Results for point defects in crystals that contain oxygen: maximum gap near the Fermi level and maximum atomic spin moment

Each row of the table is one of 8 point defects in crystals that contain oxygen, with its maximum gap near the Fermi level and maximum atomic spin moment as obtained from revPBE+D3(BJ) calculations in CP2K 2026.2. Before these calculations, the structures had been relaxed with a different method, PBE.

| crystal | crystal structure | defect | max. gap near the Fermi level (eV) | max. spin moment of an atom (μB) |
|---|---|---|---|---|
| SiGeO4 | Pnc2 | Ga-doped, cell of 24 atoms | 2.8 | 0.2 |
| SiO2 | C2/c | Al-doped, cell of 24 atoms | 5.9 | 0.2 |
| MgZn3Cd2O6 | C2 | Zn vacancy (site 1 of 2), cell of 35 atoms | 0.8 | 0.3 |
| MgZn2O3 | Cmc2_1 | N-doped, cell of 24 atoms | 1.0 | 0.6 |
| MgO | rock salt | H interstitial, cell of 33 atoms | 2.0 | 0.7 |
| MgZn2CdO4 | Pm | 25% Cu | 0.6 | 0.8 |
| Mg3AlGaO6 | R3m | N-doped, cell of 44 atoms | 1.6 | 0.8 |
| Si2N2O | Cmc2_1 | Si vacancy, cell of 29 atoms | 4.7 | 1.0 |

The values in the table do not show any clear tendency linking the maximum atomic spin moment with the maximum gap near the Fermi level.